## Calculated maximum atomic spin moments of crystals of three elements

Below you will find 7 crystals of three elements, together with their maximum atomic spin moments. These numbers were calculated using CP2K and LDA. Note for beginners: the structures were not relaxed with the same method. That step was done beforehand with PBE. Bear in mind that the mean atomic mass needs no calculation of this kind, since it comes straight from the formula.

| crystal | structure | mean atomic mass (u) | max. spin moment of an atom (μB) |
|---|---|---|---|
| GaCo2Sn | P4/mmm | 77 | 0.75 |
| TlNiO3 | R3c | 62 | 0.00 |
| TlFeO3 | R-3c | 62 | 3.06 |
| CrFeO3 | R3c | 31 | 0.00 |
| MgCoO2 | P3m1 | 29 | 2.57 |
| Al2CuO4 | spinel | 26 | 0.62 |
| MgFeB4 | P6/mmm | 21 | 2.27 |

Sorting the table by maximum atomic spin moment does not put the mean atomic mass into any recognisable order.